The following table gives the minimum direct gap, volume per atom and formation energy for 16 crystals of space group P4/mmm that contain oxygen. Every entry is the result of an r2SCAN+D3(BJ) calculation performed with the unnamed plane-wave code.

```
crystal    minimum direct gap (eV)  volume per atom (Å³)  formation energy (eV/atom)
Ca2LuTaO6                     0.93                  13.6                     −3.2329
LaZr2CuO6                     1.59                  13.6                     −3.0244
LaTi2CuO6                     1.59                  11.5                     −2.9354
LaHf2CuO6                     1.63                  13.4                     −3.0879
LaTi2AuO6                     2.24                  11.7                     −2.8715
SrZrTeO2                      2.32                  21.1                     −2.4460
Ca2ScTaO6                     2.45                  12.7                     −3.3728
LaTi2AgO6                     2.56                  11.6                     −3.0447
NaLaTi2O6                     2.64                  11.6                     −3.3687
LiLaTi2O6                     2.67                  11.5                     −3.3160
Ca2TaAlO6                     2.74                  11.4                     −3.3197
SrZrSeO2                      2.75                  18.8                     −2.8349
SrZrSO2                       2.92                  17.6                     −3.0156
Ca2TaTlO6                     3.01                  14.0                     −2.4062
Ca2TaInO6                     3.27                  13.2                     −2.7977
BaCaZr2O6                     4.13                  14.3                     −3.5446
```

I have looked for a pattern linking minimum direct gap and volume per atom in these data and found none that is clear. With a minimum direct gap of 2.74 eV, Ca2TaAlO6 is very close to SrZrSeO2 at 2.75 eV. The volume per atom, on the other hand, is 11.4 Å³ for Ca2TaAlO6 and 18.8 Å³ for SrZrSeO2. The 3 crystals that contain copper have a mean minimum direct gap of 1.60 eV, the others one of 2.66 eV. The largest minimum direct gap in the table belongs to BaCaZr2O6 and the smallest to Ca2LuTaO6.